# Table of Poisson's ratio, transverse speed of sound, shear modulus and volume per atom for crystals that contain calcium

For 14 crystals that contain calcium, we calculated the Poisson's ratio, transverse speed of sound, shear modulus and volume per atom with PET-MAD-S 1.6, using UPET 0.3.1, and gathered the results in the table.

```
crystal,structure,Poisson's ratio,transverse speed of sound (km/s),shear modulus (GPa),volume per atom (Å³)
CaTiMoO6,P312,0.30,3.5,49.9,12.55
CaPbF4,R-3m,0.33,2.3,29.5,15.45
Ca2AuPd3Si4,C222,0.32,2.5,42.7,17.69
BaCa3Cl4F4,I4mm,0.32,2.4,20.1,18.99
Ca3Hf3Si2C2,P-4m2,0.21,3.3,68.4,19.26
Ca2Li2AsP,Pmm2,0.23,3.4,30.7,20.59
CaCuAuSn2,P2/c,0.36,1.6,21.2,22.84
CaSe,rock salt,0.22,3.0,34.9,26.25
CaSnSe2,P4/mmm,0.26,2.4,29.3,26.84
CaWSe4,I4_1/a,0.34,1.6,14.0,27.47
SrCaAsBr,P4/mmm,0.20,2.8,30.6,29.41
CaHgBi,half-Heusler,0.47,0.6,2.6,30.70
CaLa3Sn2,P-3m1,0.31,1.8,20.1,31.49
KCaI3,P4/mbm,0.30,1.5,7.8,43.61
```

Here volume per atom and shear modulus pull in opposite directions. Where the volume per atom is larger, the shear modulus is usually lower. Compare SrCaAsBr with BaCa3Cl4F4. SrCaAsBr has a larger volume per atom, 29.41 Å³ against 18.99 Å³, and still its shear modulus, at 30.6 GPa, is higher than that of BaCa3Cl4F4, at 20.1 GPa.

Likewise, Ca3Hf3Si2C2 has a larger volume per atom than CaPbF4 (19.26 Å³ and 15.45 Å³ respectively), yet its shear modulus is higher: 68.4 GPa, compared with 29.5 GPa for CaPbF4. The volume per atom barely differs between BaCa3Cl4F4 (18.99 Å³) and Ca3Hf3Si2C2 (19.26 Å³), but the shear modulus clearly does, at 20.1 GPa and 68.4 GPa. KCaI3 has the largest volume per atom in the table, at 43.61 Å³, and CaTiMoO6 the smallest, at 12.55 Å³.